**Calculated formation energy, volume per atom and density for crystals of space group P4/mmm**

The formation energy, volume per atom and density in this table come from PBEsol calculations in GPAW 26.7.0 and cover 11 crystals of space group P4/mmm. The mean atomic mass needs no calculation and follows directly from each formula.

| crystal | mean atomic mass (u) | formation energy (eV/atom) | volume per atom (Å³) | density (g/cm³) |
|---|---|---|---|---|
| LaGeB12 | 24 | -0.0959 | 10.1 | 4.02 |
| Sr2SiGeO6 | 37 | -2.5807 | 10.4 | 5.91 |
| Mg2CdSnO4 | 43 | -1.6539 | 12.5 | 5.71 |
| Mn3Zn4Re | 77 | 0.2175 | 13.1 | 9.69 |
| Ti2TaRu3 | 97 | -0.5996 | 14.6 | 11.01 |
| ZnSiAs2 | 61 | 0.3346 | 16.8 | 6.01 |
| Mg2CdSnS4 | 51 | -0.9367 | 19.8 | 4.27 |
| Mg2CdSnSe4 | 74 | -0.8126 | 22.6 | 5.48 |
| LuTi2S4I | 66 | -1.3228 | 24.3 | 4.50 |
| GePb3Te3Se | 145 | -0.3011 | 30.2 | 7.95 |
| SnPb3Te3S | 144 | -0.3538 | 30.8 | 7.79 |

Of all entries, SnPb3Te3S has the largest volume per atom, at 30.8 Å³, and LaGeB12 has the smallest, at 10.1 Å³. As a rule, the larger the volume per atom, the higher the mean atomic mass, although the trend is not strict. One exception is Mg2CdSnS4: its volume per atom is larger than that of Mn3Zn4Re (19.8 Å³ against 13.1 Å³), yet its mean atomic mass is lower (51 u against 77 u). I also found LuTi2S4I and Ti2TaRu3 going against it. With 24.3 Å³ against 14.6 Å³, LuTi2S4I has a larger volume per atom than Ti2TaRu3, while its mean atomic mass of 66 u is lower than that of Ti2TaRu3, which is 97 u. Mean volume per atom: 25.0 Å³ for the 3 crystals that contain sulfur, 16.3 Å³ for all others.

These calculations say nothing about whether every crystal listed here can actually be made, and some are known only on paper.